I computed the elastic constant C11, transverse speed of sound and elastic constant C44 for 15 crystals that contain iron with PET-OMat-S, using UPET 0.3.1, and collect the results in the following table.

| crystal | C11 (GPa) | transverse speed of sound (km/s) | C44 (GPa) |
|---|---|---|---|
| Fe2Co3Au3 (P4mm) | 201.91 | 1.927 | 66 |
| FeNiPt2 (P3m1) | 345.18 | 2.120 | 43 |
| Fe4N (Pm-3m) | 196.29 | 2.163 | 25 |
| InFeBi2O6 (R3) | 190.15 | 2.201 | 38 |
| CaFeSbF (P4/nmm) | 116.63 | 2.214 | 32 |
| TaFeNiPt (P4mm) | 310.35 | 2.304 | 115 |
| Fe3CoNiPt (P4mm) | 263.26 | 2.504 | 104 |
| CrFeSb2 (P-3m1) | 132.30 | 2.733 | 88 |
| Fe7Si4 (P-6m2) | 302.62 | 3.126 | 45 |
| FeCoNi2 (R-3m) | 309.99 | 3.136 | 77 |
| GaFeMo (I4mm) | 287.70 | 3.150 | 117 |
| Mn2Fe2Co (I4mm) | 227.25 | 3.232 | 121 |
| TiFe2RuO6 (R3) | 282.49 | 3.406 | 81 |
| TaFe6Si6 (P6/mmm) | 278.98 | 3.502 | 124 |
| FeCoO3 (R-3) | 326.71 | 4.198 | 110 |

Among these crystals, the transverse speed of sound of FeCoO3 is highest, at 4.198 km/s, while that of Fe2Co3Au3 is lowest, at 1.927 km/s. In most cases, the crystal with the higher elastic constant C44 also has the higher transverse speed of sound. One counterexample is Fe2Co3Au3 compared with CaFeSbF. Its elastic constant C44 is higher (66 GPa versus 32 GPa), while its transverse speed of sound is lower (1.927 km/s versus 2.214 km/s). Likewise, TaFeNiPt has a higher elastic constant C44 than FeCoNi2 (115 GPa against 77 GPa), but I find its transverse speed of sound to be lower: 2.304 km/s against 3.136 km/s. Averaged over the 3 crystals that contain platinum, the transverse speed of sound is 2.309 km/s. The remaining crystals average 2.916 km/s. These results say nothing about whether each crystal can be made. A few exist only on paper.